Minimum direct gaps for crystals that contain gallium

The table below gives the minimum direct gaps of 18 crystals that contain gallium, which I calculated with G0W0@PBE in VASP. The geometries come from a prior relaxation with PBEsol. Note on the table: the mean atomic mass is taken from the formula and is not a calculated quantity.

```
crystal	structure	minimum direct gap (eV)	mean atomic mass (u)
Al3GaB2N6	P3m1	5.033	21.4
GaAl3N4	P-4m2	4.673	25.8
AlGa2BN4	P3m1	4.430	29.2
ScAlGaInO6	R3	4.809	35.2
Al2GaP3	P3m1	2.992	36.1
Al2GaInN4	P-42m	3.074	36.8
Sc2AlGaS6	R3	2.833	37.9
LaAlGa2O6	R3	4.951	40.1
Sc2GaInN4	Pmmm	0.778	41.3
YGaN2	Pmc2_1	1.914	46.7
GaP	R-3m	1.868	50.3
AlGa3AsP3	R3m	2.294	50.5
AlGaIn2S6	P1	2.696	51.9
Ga2AsP	Pmn2_1	1.573	61.3
Ga2InAsP2	Imm2	1.486	65.2
Ga4As3P	Cm	1.491	66.8
Ga4SbAsP2	Cm	0.795	67.2
AlGa2Sb3	I-4m2	1.054	88.6
```

I see a general tendency for the mean atomic mass to decrease as the minimum direct gap increases. The tendency does not hold for Ga2AsP and Sc2GaInN4. Although Ga2AsP has the larger minimum direct gap, 1.573 eV compared with 0.778 eV, its mean atomic mass of 61.3 u is higher than the 41.3 u of Sc2GaInN4. Another case I noted: the minimum direct gap of LaAlGa2O6 is larger than that of AlGa2BN4 (4.951 eV and 4.430 eV), while its mean atomic mass, at 40.1 u, is higher than the 29.2 u I obtained for AlGa2BN4. Of all entries, Al3GaB2N6 shows the largest minimum direct gap (5.033 eV) and Sc2GaInN4 the smallest (0.778 eV). Among the 11 entries that contain aluminium, the minimum direct gap averages 3.531 eV. The remaining crystals average 1.415 eV.